For 11 point defects in crystals that contain scandium, we calculated the substitution energy, distance to the site's neighbours and density of states near the Fermi level with r2SCAN, using the unnamed code. The results are collected in the table that follows.

| crystal | crystal structure | defect | substitution energy (eV) | mean distance to neighbours (Å) | DOS within 0.4 eV of the Fermi level (states/eV per atom) |
|---|---|---|---|---|---|
| ScPd6Sb | P4/mmm | As-doped, cell of 32 atoms | 0.93 | 2.807 | 0.437 |
| ScNi2 | cubic Laves | Ti-doped, cell of 24 atoms | 0.57 | 2.831 | 0.805 |
| Sc4GaPt3 | R-3m | In-doped, cell of 32 atoms | 0.43 | 3.065 | 0.569 |
| Sc9ZrIn2 | P4/mmm | Hf-doped, cell of 24 atoms | 0.01 | 3.201 | 1.280 |
| Sc7P3 | P6_3mc | W-doped, cell of 40 atoms | 1.00 | 2.620 | 0.793 |
| ScAl2 | cubic Laves | Zr-doped, cell of 24 atoms | -0.23 | 3.153 | 0.469 |
| Sc2C | CdI2 type | B-doped, cell of 27 atoms | 1.54 | 2.346 | 0.738 |
| NaSc2AgTe4 | P4/mmm | I-doped, cell of 32 atoms | 0.26 | 3.149 | 0.261 |
| ScGaInSb3 | I4mm | Cd-doped, cell of 30 atoms | 0.29 | 3.010 | 0.425 |
| ScZr3Co8 | R3m | Lu-doped, cell of 48 atoms | 0.34 | 2.884 | 1.207 |
| MgSc | CsCl type | Li-doped, cell of 32 atoms | 0.61 | 3.074 | 1.028 |

There is a general tendency in the table for a higher substitution energy to go along with a smaller distance to the site's neighbours. Compare Li-doped MgSc and Lu-doped ScZr3Co8: the substitution energy is higher for Li-doped MgSc (0.61 eV, against 0.34 eV), while the distance to the site's neighbours is larger (3.074 Å, against 2.884 Å). The highest substitution energy belongs to B-doped Sc2C (1.54 eV), while Zr-doped ScAl2 has the lowest (-0.23 eV). The defects considered here are neutral, and their energies refer to atoms exchanged with the pure elements.